Using PBEsol in the unnamed plane-wave code, we calculated the density, formation energy and volume per atom of 12 crystals that contain tantalum, and the results are listed below. Mean atomic mass needs no calculation of the crystal. It is fixed by the formula.

```
crystal     structure  density (g/cm³)  mean atomic mass (u)  formation energy (eV/atom)  volume per atom (Å³)
ZrHf2TaO8        Amm2             9.68                 63.10                      −3.221                 10.83
Ta3NbC4        P4/mmm            12.95                 85.47                      −0.675                 10.96
TaVO5             P-1             6.71                 44.56                      −2.569                 11.02
TaNbN2            P-6            11.14                 75.47                      −1.332                 11.24
Hf2Ta3NbC6         Pm            12.99                 88.73                      −0.812                 11.34
TaNb2WO8          P-1             8.18                 56.55                      −2.438                 11.48
LuYTa2O8           C2             8.77                 62.81                      −3.313                 11.89
TiTaAl2Ru4       R-3m            10.17                 85.88                      −0.734                 14.03
Ta2CuRu          Cmmm            14.52                131.63                      −0.082                 15.05
TaWSi2          P-6m2            11.53                105.24                      −0.236                 15.15
TaNbSi2          R-3m             8.26                 82.51                      −0.170                 16.58
Hf6Ta          I4/mmm            14.13                178.84                       0.123                 21.02
```

For density, the extremes are Ta2CuRu (14.52 g/cm³), with the highest value, and TaVO5 (6.71 g/cm³), with the lowest value. There is a general tendency for the mean atomic mass to be higher in crystals whose density is higher. Counterexample: ZrHf2TaO8, density 9.68 g/cm³, mean atomic mass 63.10 u, against TaNbSi2, density 8.26 g/cm³, mean atomic mass 82.51 u. The density is higher for ZrHf2TaO8, the mean atomic mass lower. Although the atoms of TaNbSi2 are heavier than those of ZrHf2TaO8, TaNbSi2 is less dense. This comes down to volume alone: 16.58 Å³ per atom against 10.83 Å³. Density is mean atomic mass divided by volume per atom, and here the volume difference wins. A mean density of 8.33 g/cm³ applies to the 4 crystals that contain oxygen, against 11.96 g/cm³ for all other entries.